Below are 6 crystals that contain manganese with their Debye temperature, Poisson's ratio, maximum atomic spin moment and density of states near the Fermi level. The values come from calculations with PBE, run in the unnamed plane-wave code.

| crystal | structure | elastic Debye temperature (K) | Poisson's ratio | max. spin moment of an atom (μB) | DOS within 0.2 eV of the Fermi level (states/eV per atom) |
|---|---|---|---|---|---|
| MnFeCo6 | Fm-3m | 448.9 | 0.26 | 2.61 | 1.44 |
| MnCo | CsCl type | 528.2 | 0.27 | 2.77 | 0.87 |
| TiMnCo2 | Heusler | 473.7 | 0.30 | 3.04 | 0.49 |
| MnFeNi6 | Fm-3m | 501.9 | 0.28 | 3.21 | 0.74 |
| MnFePd6 | Fm-3m | 330.4 | 0.33 | 3.93 | 0.81 |
| MnCdTe2 | P4/mmm | 209.8 | 0.29 | 4.42 | 0.30 |

The density of states near the Fermi level ranges from 0.30 states/eV per atom for MnCdTe2 to 1.44 states/eV per atom for MnFeCo6. Crystals with a higher density of states near the Fermi level mostly have a smaller maximum atomic spin moment.

The tendency does not hold for MnFePd6 and TiMnCo2. The density of states near the Fermi level of MnFePd6 is higher (0.81 states/eV per atom, against 0.49 states/eV per atom for TiMnCo2). Its maximum atomic spin moment is larger (3.93 μB, against 3.04 μB). The 3 crystals that contain iron have a mean density of states near the Fermi level of 1.00 states/eV per atom. The others have a mean of 0.55 states/eV per atom.